**Computed maximum shift of a host atom and maximum gap near the Fermi level for point defects in crystals that contain arsenic**

Using PBE in GPAW, we computed the maximum shift of a host atom and maximum gap near the Fermi level of 12 point defects in crystals that contain arsenic. The table summarizes what came out.

| crystal | crystal structure | defect | max. shift of a host atom (Å) | max. gap near the Fermi level (eV) |
|---|---|---|---|---|
| AlGa2As3 | P3m1 | Al-on-Ga antisite (site 2 of 2), cell of 24 atoms | 0.0 | 0.652 |
| GaAlAs2 | Pmc2_1 | Al-on-Ga antisite, cell of 32 atoms | 0.0 | 0.929 |
| Al2AsP | P3m1 | P-on-As antisite, cell of 36 atoms | 0.1 | 1.747 |
| Al5GaAs6 | P3m1 | Ga-on-As antisite (site 1 of 6), cell of 48 atoms | 0.1 | 0.212 |
| Na2LiGaAs2 | Cmce | As vacancy (site 2 of 2), cell of 23 atoms | 0.2 | 0.379 |
| AlGa2As2P | Pm | Ga interstitial, cell of 25 atoms | 0.2 | 0.333 |
| Cu6Hg3As4S12 | R3 | As vacancy (site 2 of 2), cell of 24 atoms | 0.2 | 0.509 |
| AlGa4As5 | Cm | As vacancy (site 2 of 5), cell of 29 atoms | 0.6 | 0.497 |
| GaInAs2 | P-4m2 | As vacancy, +1.5% biaxial strain in the (001) plane, cell of 31 atoms | 0.6 | 0.422 |
| AlGaInAs3 | Imm2 | As vacancy (next to 2 Al and 2 In), cell of 29 atoms | 0.6 | 0.719 |
| Ga2BAs3 | Imm2 | B interstitial, cell of 31 atoms | 0.8 | 0.401 |
| AlAs | wurtzite | As interstitial, cell of 49 atoms | 1.4 | 0.882 |

There is no clear connection here between maximum gap near the Fermi level and maximum shift of a host atom. The maximum gap near the Fermi level spans a range from 0.212 eV for the Ga-on-As antisite in Al5GaAs6 up to 1.747 eV for the P-on-As antisite in Al2AsP. For the 9 crystals that contain gallium, the mean maximum gap near the Fermi level comes to 0.505 eV. For all others it comes to 1.046 eV.